We computed band gaps with LDA in CP2K for 13 crystals that contain selenium, and the table gives the results. For the structures, we relied on a prior relaxation with PBE+D3(BJ). Unlike the other columns, the mean atomic mass needs no calculation, since the formula fixes it.

\begin{tabular}{lrrr}
\hline
crystal & structure & band gap (eV) & mean atomic mass (u) \\
\hline
Bi4Te3Se3 & Pm & 0.529 & 145.6 \\
In3TeSeS & Cm & 0.203 & 97.2 \\
Ga2In2TeSe3 & P3m1 & 0.000 & 91.7 \\
VTeSe & P-3m1 & 0.000 & 85.8 \\
GaInSe2 & Pm & 0.234 & 85.6 \\
GaIn3Se3S & P3m1 & 0.180 & 85.4 \\
VSbSe4 & P-6m2 & 0.000 & 81.4 \\
Ga2In2Se3S & P3m1 & 0.412 & 79.8 \\
VSe2 & CdI2 type & 0.000 & 69.6 \\
Sn2SeS3 & Pmc2\_1 & 0.486 & 68.8 \\
VSnSe2S2 & P3m1 & 0.000 & 65.3 \\
VSnSeS3 & P3m1 & 0.000 & 57.5 \\
As2SeSCl2 & P2\_1/m & 1.156 & 55.3 \\
\hline
\end{tabular}

The mean atomic mass hardly separates VSe2 (69.6 u) from Sn2SeS3 (68.8 u), while the band gap does: 0.000 eV for VSe2, 0.486 eV for Sn2SeS3. There is no obvious pattern linking the mean atomic mass to the band gap in these results. Among the crystals that contain vanadium, 5 in number, the mean band gap is 0.000 eV. For the other crystals it is 0.400 eV.

Band gaps calculated with LDA are usually smaller than measured ones.